The table lists 17 crystals of space group R-3m with their Debye temperature, Young's modulus and elastic constant C44, calculated with PBEsol in VASP.

```
crystal  elastic Debye temperature (K)  Young's modulus (GPa)  C44 (GPa)
CsBiSe2                            180                  48.61         23
ZnPbTe2                            172                  51.42         24
Li3In2                             288                  58.61         20
CsYF4                              296                  64.82         26
GaInAs2                            233                  66.47         44
BaMgS2                             300                  68.72         35
Sb                                 219                  72.08         42
LiCoSe2                            317                  85.24         23
As                                 305                  94.70         51
SrSi2                              412                 104.33         42
Si3Sn                              404                 110.67         39
Sc2AsSe                            406                 140.28         74
Sc2AsS                             475                 157.79         84
Sc2AsO                             493                 170.80         96
KCoO2                              618                 213.73         71
AlCuO2                             620                 214.54         38
Y2Sc3N5                            746                 340.06        143
```

Y2Sc3N5 has the highest elastic constant C44 in the table, 143 GPa, and Li3In2 the lowest, 20 GPa. Crystals with a higher Young's modulus mostly have a higher elastic constant C44 as well. The tendency does not hold for AlCuO2 and As. Although AlCuO2 has the higher Young's modulus, 214.54 GPa compared with 94.70 GPa, its elastic constant C44 of 38 GPa is lower than the 51 GPa of As. One element descends its group in the series Sc2AsO 96 GPa, Sc2AsS 84 GPa, Sc2AsSe 74 GPa, and the elastic constant C44 becomes smaller at each step. Of the crystals listed, 4 contain scandium. Their mean elastic constant C44 is 99 GPa, compared with 37 GPa for the others.